### Crystals that contain nitrogen: minimum direct gap and formation energy

Calculated values (optB88-vdW, CP2K 2026.2) of the minimum direct gap and formation energy are listed for 9 crystals that contain nitrogen.

\begin{tabular}{lrrr}
\hline
crystal & structure & minimum direct gap (eV) & formation energy (eV/atom) \\
\hline
AlB5N6 & Amm2 & 3.2 & -1.1943 \\
Mg3ZnSi4N8 & P1 & 4.1 & -1.2567 \\
YScAl2N4 & P2/m & 0.8 & -1.6184 \\
GeSn5N8 & Pm & 0.2 & 0.2303 \\
AlGaIn2N4 & Pm & 0.7 & -0.5797 \\
YAl2N3 & Immm & 2.0 & -1.4421 \\
ZrSi2N4 & P2\_1/m & 1.9 & -1.2324 \\
ScGaN2 & R-3m & 2.6 & -1.1803 \\
Ti2BrN2Cl & Pmm2 & 0.6 & -1.7920 \\
\hline
\end{tabular}

Minimum direct gap and formation energy appear unrelated in these data. The formation energy is highest for GeSn5N8 (0.2303 eV/atom) and lowest for Ti2BrN2Cl (-1.7920 eV/atom).